This entry collects the minimum direct gaps of 9 crystals that contain oxygen. The values are results of HSE06 calculations performed with Quantum ESPRESSO. The crystal structures had previously been relaxed with PBEsol, and these calculations were made on the relaxed structures. The mean atomic mass given in the table is determined by the composition alone and does not derive from the calculations.

| crystal | structure | minimum direct gap (eV) | mean atomic mass (u) |
|---|---|---|---|
| MgO | rock salt | 6.5 | 20 |
| Cs2O | rutile | 1.7 | 94 |
| LiNbO3 | P4mm | 4.1 | 30 |
| Ba2ScNbO6 | Amm2 | 2.8 | 51 |
| SrTiO3 | I4/mcm | 3.4 | 37 |
| TiO2 | P3_221 | 5.2 | 27 |
| TiO2 | P4_2/mnm | 3.4 | 27 |
| ScAlSi2O7 | C2 | 6.7 | 22 |
| Li2O | antifluorite | 7.1 | 10 |

- The mean atomic mass generally decreases as the minimum direct gap increases. Where the minimum direct gap is larger, the mean atomic mass is for the most part lower.
- Compare LiNbO3 and TiO2 (P4_2/mnm): the minimum direct gap is larger for LiNbO3 (4.1 eV against 3.4 eV), whereas the mean atomic mass of LiNbO3 is higher (30 u against 27 u). This does not follow the tendency.
- The values of minimum direct gap lie between 1.7 eV, found for Cs2O, and 7.1 eV, found for Li2O.